Computed band gaps for crystals of four elements

For 8 crystals of four elements we calculated the band gaps with revTPSS, using VASP. The results are collected in the table below. The structures were not relaxed in this step but had already been optimised with PBEsol. The mean atomic mass is not a calculated quantity but follows directly from the chemical formula.

| crystal | structure | band gap (eV) | mean atomic mass (u) |
|---|---|---|---|
| MnInNiIr | F-43m | 0.000 | 105.2 |
| YScAl2O6 | R3 | 4.923 | 28.4 |
| BaSnPb2O6 | P4/mmm | 0.000 | 76.6 |
| YSc2InN4 | Cm | 0.736 | 43.7 |
| ZrSnPb2O6 | P4mm | 2.369 | 72.0 |
| NaLiNb2O6 | R3 | 3.218 | 31.2 |
| HfTiS2O2 | Cmmm | 0.000 | 53.7 |
| MgCdGe2P4 | I-4 | 1.502 | 50.7 |

In general, the mean atomic mass tends to be lower where the band gap is larger. The comparison of ZrSnPb2O6 with YSc2InN4 runs counter to this trend. Although ZrSnPb2O6 has the larger band gap of the two (2.369 eV against 0.736 eV), its mean atomic mass is higher (72.0 u against 43.7 u).

Not all of the crystals listed need be obtainable in practice. Calculations such as these do not address that question, and some of the structures exist only on paper.